Distance to the site's neighbours and change in volume per atom calculated for hafnium-doped crystals

The table below lists the distance to the site's neighbours and change in volume per atom of 8 hafnium-doped crystals, all calculated with PET-OMat-S in UPET 0.3.1.

| crystal | crystal structure | defect | mean distance to neighbours (Å) | change in volume (%) |
|---|---|---|---|---|
| Zr2Rh3Mo | R-3m | Hf-doped, −1.5% biaxial strain in the (0001) plane, cell of 24 atoms | 3.0823 | −0.09 |
| ScZrGa2Ge2 | Amm2 | Hf-doped, cell of 36 atoms | 2.9922 | −0.11 |
| ZrTiSi2 | Pmn2_1 | Hf-doped, cell of 32 atoms | 2.7117 | 0.91 |
| TaB2 | P6/mmm | Hf-doped, cell of 24 atoms | 2.4554 | 0.78 |
| TaNb3N4 | P-6m2 | Hf-doped, cell of 32 atoms | 2.2578 | 0.47 |
| Ta2Nb4C3 | Cm | Hf-doped, cell of 27 atoms | 2.2396 | 0.80 |
| Sc5GaN6 | P-3m1 | Hf-doped, cell of 48 atoms | 2.2210 | 0.14 |
| ZrCdSeC | P3m1 | Hf-doped, cell of 36 atoms | 1.9896 | −0.02 |

For these entries, knowing the distance to the site's neighbours does not allow the change in volume per atom to be judged in any clear way. For Hf-doped Ta2Nb4C3 and Hf-doped Sc5GaN6, the distance to the site's neighbours is nearly identical (2.2396 Å and 2.2210 Å), whereas the change in volume per atom differs markedly (0.80 % and 0.14 %).